**Distance to the site's neighbours and change in volume per atom for indium-doped crystals**

For 10 indium-doped crystals, the table lists distance to the site's neighbours and change in volume per atom as calculated at the MACE-MPA-0 level in MACE 0.3.16.

```
crystal,crystal structure,defect,mean distance to neighbours (Å),change in volume (%)
Mg2SiGeO6,R3,"In-doped, cell of 40 atoms",2.1317,4.4
SiC,wurtzite,"In-doped, cell of 36 atoms",2.1416,2.6
CaLa2SnO6,R-3,"In-doped, cell of 40 atoms",2.1767,1.1
Al5GaAs2P4,P3m1,"In-doped, cell of 48 atoms",2.5577,0.9
SnO2,P4_2/mnm,"In-doped, cell of 24 atoms",2.1593,0.9
HfSnO4,Cmmm,"In-doped, +3% biaxial strain in the (001) plane, cell of 24 atoms",2.1998,0.9
Ba2ZrSnO6,P4/mmm,"In-doped, cell of 40 atoms",2.1749,0.4
Y3SnC,Pm-3m,"In-doped, cell of 40 atoms",3.4396,0.1
CuSbS2,Pnma,"In-doped, cell of 32 atoms",2.5796,-0.1
GeSn,P3m1,"In-doped, cell of 24 atoms",2.7800,-0.1
```

In-doped Y3SnC has the largest distance to the site's neighbours in the table, at 3.4396 Å, and In-doped Mg2SiGeO6 the smallest, at 2.1317 Å. As a rule, a larger distance to the site's neighbours goes with a smaller change in volume per atom here, with some exceptions. In-doped CaLa2SnO6 goes against this. Its distance to the site's neighbours is larger than that of In-doped SnO2 (2.1767 Å against 2.1593 Å), yet its change in volume per atom is larger (1.1 % against 0.9 %).